### Mean nearest-neighbour distance, band gap, electron affinity and ionisation energy for films with (001) faces that contain oxygen

The table lists the mean nearest-neighbour distance, band gap, electron affinity and ionisation energy of 13 films with (001) faces that contain oxygen, calculated with PBEsol in Quantum ESPRESSO 7.5.

```
crystal       crystal structure    film  mean nearest-neighbour distance (Å)  band gap (eV)  electron affinity (eV)  ionisation energy (eV)
LiGaO2(001)            I4_1/amd   8.5 Å                                 1.97            1.5                   4.124                   5.605
Bi2O3(001)                 Pccn  11.2 Å                                 2.13            1.7                   3.926                   5.605
TaInO4(001)                P2/c   7.8 Å                                 1.93            2.7                   3.979                   6.631
TiO2(001)                  Pnma  18.0 Å                                 1.83            2.7                   3.967                   6.649
SrMgO2(001)                Pnma   5.4 Å                                 2.02            2.7                   2.831                   5.519
HfTiO4(001)                C2/m  21.7 Å                                 1.94            2.9                   3.962                   6.846
LiAlO2(001)            P4_12_12   7.8 Å                                 1.76            3.8                   2.547                   6.321
HfO2(001)                P2_1/c  10.3 Å                                 2.01            3.8                   3.326                   7.114
MgZr2O5(001)               Cmcm  10.4 Å                                 1.97            3.8                   1.603                   5.405
La2O3(001)                P-3m1  12.1 Å                                 2.41            4.0                   1.537                   5.558
LaTaO4(001)              P2_1/c   3.8 Å                                 1.96            4.3                   1.689                   5.943
AlPO4(001)                 P2_1  13.4 Å                                 1.57            4.7                   3.167                   7.843
CO2(001)               P4_12_12   4.2 Å                                 1.29            5.4                   3.813                   9.185
```

Crystals with a larger mean nearest-neighbour distance mostly have a lower ionisation energy. HfO2(001) and LiAlO2(001) break the pattern. HfO2(001) has the larger mean nearest-neighbour distance, 2.01 Å to 1.76 Å, but its ionisation energy is higher, 7.114 eV to 6.321 eV.